### Maximum gap near the Fermi level and defect formation energy in antimony vacancies in crystals that contain oxygen

The table lists maximum gap near the Fermi level and defect formation energy for 6 antimony vacancies in crystals that contain oxygen. All values were calculated with r2SCAN in VASP 6.6.1.

| crystal | crystal structure | defect | max. gap near the Fermi level (eV) | defect formation energy (eV) |
|---|---|---|---|---|
| Sr2GaSbO6 | I4/m | Sb vacancy, cell of 39 atoms | 2.4 | 13.08 |
| PbSb2O6 | P-31m | Sb vacancy, cell of 26 atoms | 1.6 | 12.55 |
| K2NbSbO6 | Pmm2 | Sb vacancy, cell of 39 atoms | 1.4 | 12.53 |
| BSbO4 | I-4 | Sb vacancy, cell of 23 atoms | 1.1 | 10.82 |
| NbSbO4 | Pna2_1 | Sb vacancy, cell of 47 atoms | 1.7 | 5.66 |
| PbSb2S3O3 | Cm | Sb vacancy, cell of 26 atoms | 0.7 | 4.53 |

The Sb vacancy in Sr2GaSbO6 has the highest defect formation energy in the table, 13.08 eV. The Sb vacancy in PbSb2S3O3 has the lowest, 4.53 eV. Maximum gap near the Fermi level and defect formation energy tend to rise together. A larger maximum gap near the Fermi level usually comes with a higher defect formation energy. The Sb vacancy in NbSbO4 and the Sb vacancy in K2NbSbO6 go against this. The Sb vacancy in NbSbO4 has the larger maximum gap near the Fermi level (1.7 eV against 1.4 eV), yet its defect formation energy is lower: 5.66 eV against 12.53 eV.